**Calculated density of states near the Fermi level and maximum atomic spin moment for films with (110) faces that contain nickel**

Each of the 9 films with (110) faces that contain nickel in the table was calculated with PBE in VASP 6.6.1, and the columns give the density of states near the Fermi level and maximum atomic spin moment that came out.

```
crystal          crystal structure                    film  DOS within 0.2 eV of the Fermi level (states/eV per atom)  max. spin moment of an atom (μB)
MnFeNi4Si2(110)                  –  8 Å, Fe at the surface                                                      0.853                              3.29
MnFeNi(110)                      –  8 Å, Fe at the surface                                                      1.109                              3.76
CoNiPt2(110)                  Pmmm                   6.5 Å                                                      1.354                              2.05
Fe2Ni(110)                  I4/mmm                   7.0 Å                                                      1.095                              2.87
MnAl2Ni(110)                P4/mmm                   4.0 Å                                                      0.801                              3.17
MnNi2Si(110)                     –  8 Å, Mn at the surface                                                      0.606                              3.79
BeFeNi2(110)                P4/mmm                   7.2 Å                                                      0.762                              2.93
MnZnNi2(110)                     –  8 Å, Mn at the surface                                                      0.582                              3.82
NiAu(110)                   P4/mmm                   8.3 Å                                                      1.424                              0.50
```

The largest maximum atomic spin moment belongs to MnZnNi2(110) (3.82 μB), the smallest maximum atomic spin moment to NiAu(110) (0.50 μB). If you compare two crystals from the table, the one with the higher density of states near the Fermi level usually has the smaller maximum atomic spin moment. An example that breaks the trend is MnFeNi(110), which has a higher density of states near the Fermi level than BeFeNi2(110) (1.109 states/eV per atom and 0.762 states/eV per atom) but a maximum atomic spin moment that is larger (3.76 μB and 2.93 μB). The mean maximum atomic spin moment is 3.57 μB among the 5 crystals that contain manganese and 2.09 μB among the rest.